## Crystals of space group I-42m and their density and volume per atom

Listed here are 17 crystals of space group I-42m with their density and volume per atom. The values come from calculations with PET-OMat-S, run in UPET 0.3.1.

```
crystal       density (g/cm³)  volume per atom (Å³)
ZnGa2SiN4                 5.4                 11.13
B4SbP3                    4.1                 13.15
NaHf2BiO6                 8.5                 13.37
Li2Cd2Pd7Pt5             13.1                 15.50
La2CrO6                   4.9                 16.01
Zn2GaCuS4                 4.1                 19.63
Cu3SbS4                   4.6                 19.84
La4Mn3FeSi4               5.9                 20.77
AlGa3P4                   3.6                 20.87
Cu2HgSnS4                 5.5                 21.88
CoCu2GeSe4                5.4                 22.01
NaAg2PS4                  3.6                 22.91
Na4ZnHg3As4               6.1                 23.97
CdCu2SnSe4                5.5                 25.33
In3TlS4                   5.3                 26.57
In4SbAs3                  5.3                 31.30
Al2GaInSb4                4.8                 31.62
```

No clear relation between density and volume per atom appears in this table. Mean atomic mass in u, divided by volume per atom in Å³ and multiplied by 1.6605, gives the density in g/cm³. Split by whether they contain phosphorus, the crystals give mean densities of 3.8 g/cm³ for the 3 that do and 6.0 g/cm³ for the others.